For 12 films with (0001) faces, the surface energy, density of states near the Fermi level and mean nearest-neighbour distance listed here were obtained from calculations with r2SCAN, carried out in GPAW.

| crystal | crystal structure | film | surface energy (J/m²) | DOS within 0.2 eV of the Fermi level (states/eV per atom) | mean nearest-neighbour distance (Å) |
|---|---|---|---|---|---|
| AgAu2(0001) | CdI2 type | 14.1 Å | 0.76 | 0.3 | 2.90 |
| Ga(0001) | R-3m | 6.1 Å | 0.60 | 0.4 | 2.52 |
| Ag(0001) | hcp | 9.5 Å | 0.93 | 0.3 | 2.89 |
| Hf(0001) | hcp | 10.0 Å | 1.93 | 1.2 | 2.99 |
| WMo2(0001) | CdI2 type | 8.2 Å | 3.34 | 0.8 | 2.58 |
| Al(0001) | P6_3/mmc | 16.2 Å | 0.95 | 0.4 | 2.82 |
| Cu3Sn(0001) | P6_3/mmc | 8.5 Å | 1.02 | 0.3 | 2.61 |
| Bi(0001) | R-3m | 15.5 Å | 0.17 | 0.1 | 3.07 |
| Zr3Al(0001) | P6_3/mmc | 10.0 Å | 1.81 | 1.4 | 2.98 |
| NbSi2(0001) | P6_222 | 11.0 Å | 2.40 | 0.7 | 2.58 |
| Zr(0001) | P6/mmm | 14.5 Å | 2.19 | 1.1 | 2.98 |
| Cu(0001) | hcp | 22.7 Å | 1.56 | 0.3 | 2.54 |

At the upper end of the range in surface energy stands WMo2(0001), with 3.34 J/m². At the lower end stands Bi(0001), with 0.17 J/m². In general, a higher density of states near the Fermi level is accompanied by a higher surface energy, though the relation is not strict. Compare Ga(0001) and Cu3Sn(0001): the density of states near the Fermi level is higher for Ga(0001) (0.4 states/eV per atom against 0.3 states/eV per atom), whereas the surface energy of Ga(0001) is lower (0.60 J/m² against 1.02 J/m²). This does not follow the tendency.